Table of formation energy, density and mean nearest-neighbour distance for crystals that contain selenium

The formation energy, density and mean nearest-neighbour distance of 10 crystals that contain selenium follow. They were calculated with Quantum ESPRESSO, using LDA. Mean atomic mass comes from the chemical formula alone, not from the calculations.

| crystal | formation energy (eV/atom) | density (g/cm³) | mean atomic mass (u) | mean nearest-neighbour distance (Å) |
|---|---|---|---|---|
| ZnHgTeSe (R3m) | −0.261 | 7.157 | 118.14 | 2.5602 |
| Pb5SeS4 (I4/mmm) | −0.595 | 8.117 | 124.32 | 2.9147 |
| Zn5Se2S3 (R3m) | −0.788 | 4.891 | 58.10 | 2.3225 |
| CuBSe2 (I-42d) | −0.132 | 5.981 | 58.07 | 2.1319 |
| Cd4SnSeS4 (I-4m2) | −0.524 | 4.975 | 77.56 | 2.5328 |
| TeSe (C2) | −0.011 | 6.377 | 103.29 | 2.6825 |
| WMoSe2S2 (P-6m2) | −0.839 | 7.658 | 83.64 | 2.4474 |
| Mo2TeSeS2 (P3m1) | −0.745 | 6.670 | 77.10 | 2.4615 |
| MgSe (wurtzite) | −1.239 | 3.388 | 51.64 | 2.5413 |
| Zn6SeS5 (P3m1) | −0.850 | 4.593 | 52.63 | 2.3004 |

There is a positive tendency. Where the density is higher, the mean atomic mass is mostly higher too. An exception: CuBSe2 has a higher density than Zn5Se2S3 (5.981 g/cm³ against 4.891 g/cm³). Its mean atomic mass is lower all the same (58.07 u against 58.10 u). Zn5Se2S3 has heavier atoms than CuBSe2. Still, Zn5Se2S3 is the less dense crystal. Its atoms take up more room: 19.727 Å³ against 16.122 Å³. That explains the result fully. Of all entries, Pb5SeS4 has the highest density: 8.117 g/cm³. At the other end is MgSe, with 3.388 g/cm³.